Screening of films with (010) faces by surface energy and work function

For this screening we calculated the surface energy and work function of 14 films with (010) faces using PBEsol as implemented in Quantum ESPRESSO 7.5, and the results are collected in the table.

| crystal | crystal structure | film | surface energy (J/m²) | work function (eV) |
|---|---|---|---|---|
| ZrWSi(010) | Ima2 | 9.4 Å | 2.9 | 3.481 |
| PtIr(010) | Pmmn | 11.6 Å | 2.8 | 5.701 |
| VCoSi(010) | Pnma | 3.5 Å | 2.8 | 4.712 |
| ZrTaN2(010) | C2/m | 7.6 Å | 2.7 | 3.895 |
| HfTa3(010) | Cmmm | 9.5 Å | 2.2 | 4.513 |
| Zr4CN(010) | Cmmm | 3.8 Å | 2.1 | 3.488 |
| TaNbSb2(010) | Imm2 | 7.4 Å | 1.9 | 4.558 |
| NiPt5Si3(010) | Amm2 | 22.5 Å | 1.7 | 5.215 |
| PtSi(010) | Pnma | 7.2 Å | 1.7 | 4.950 |
| HfTiRuN3(010) | Imm2 | 4.1 Å | 1.6 | 3.735 |
| LiCo2AgO4(010) | C2/m | 7.1 Å | 1.5 | 4.270 |
| Mg3Cu5(010) | Amm2 | 12.0 Å | 1.5 | 4.341 |
| Ni3Te2(010) | P2_1/m | 7.5 Å | 1.0 | 4.723 |
| CrF2(010) | P2_1/c | 11.6 Å | 0.9 | 4.289 |

The largest work function belongs to PtIr(010) and the smallest work function to ZrWSi(010), with 5.701 eV and 3.481 eV respectively. There is no clear link between the work function and the surface energy in these results. The 3 crystals that contain platinum have a mean work function of 5.289 eV, compared with 4.182 eV for the rest.